We calculated the distance to the site's neighbours and change in volume per atom of 13 point defects in crystals that contain germanium with PBEsol, using Quantum ESPRESSO, and collected the results in the table below.

```json
[
  {"crystal": "Si3GeO8", "crystal structure": "Immm", "defect": "Al-doped, cell of 36 atoms", "mean distance to neighbours (Å)": 1.86, "change in volume (%)": 1.2},
  {"crystal": "Ti3GeO8", "crystal structure": "P2/m", "defect": "6.25% H", "mean distance to neighbours (Å)": 2.07, "change in volume (%)": 0.6},
  {"crystal": "Ge2SiN4", "crystal structure": "I-42d", "defect": "12.5% In", "mean distance to neighbours (Å)": 2.07, "change in volume (%)": 3.2},
  {"crystal": "SiGe", "crystal structure": "Imm2", "defect": "20% S", "mean distance to neighbours (Å)": 2.27, "change in volume (%)": -2.6},
  {"crystal": "Si9Ge", "crystal structure": "R3m", "defect": "11.1% P", "mean distance to neighbours (Å)": 2.33, "change in volume (%)": -0.9},
  {"crystal": "SiGe3", "crystal structure": "P3m1", "defect": "16.7% As", "mean distance to neighbours (Å)": 2.46, "change in volume (%)": 1.8},
  {"crystal": "SiGePbC", "crystal structure": "P3m1", "defect": "25% As, −2.4% biaxial strain in the (0001) plane", "mean distance to neighbours (Å)": 2.47, "change in volume (%)": 3.1},
  {"crystal": "PdPtGe", "crystal structure": "Amm2", "defect": "As-doped, cell of 27 atoms", "mean distance to neighbours (Å)": 2.55, "change in volume (%)": 0.2},
  {"crystal": "Ge", "crystal structure": "diamond", "defect": "In-doped, cell of 32 atoms", "mean distance to neighbours (Å)": 2.57, "change in volume (%)": 1.5},
  {"crystal": "V3Ge", "crystal structure": "Pm-3n", "defect": "12.5% As", "mean distance to neighbours (Å)": 2.62, "change in volume (%)": -0.2},
  {"crystal": "Si5Ge3", "crystal structure": "P-43m", "defect": "20% Sb", "mean distance to neighbours (Å)": 2.63, "change in volume (%)": 8.1},
  {"crystal": "MgScGe2", "crystal structure": "Amm2", "defect": "25% Na", "mean distance to neighbours (Å)": 2.95, "change in volume (%)": 2.9},
  {"crystal": "Ca3GeO", "crystal structure": "Imma", "defect": "As-doped, cell of 30 atoms", "mean distance to neighbours (Å)": 3.33, "change in volume (%)": -0.5}
]
```

Within this set of crystals, the change in volume per atom showed no clear dependence on the distance to the site's neighbours. The calculations placed As-doped Ca3GeO at the top of the range in distance to the site's neighbours, with 3.33 Å, and Al-doped Si3GeO8 at the bottom, with 1.86 Å.

Averaged over the 7 crystals that contain silicon, the distance to the site's neighbours was 2.30 Å. The remaining crystals averaged 2.68 Å. The crystals V3Ge with 12.5% As and Si5Ge3 with 20% Sb had nearly the same distance to the site's neighbours (2.62 Å and 2.63 Å) but clearly different values of change in volume per atom (-0.2 % and 8.1 %).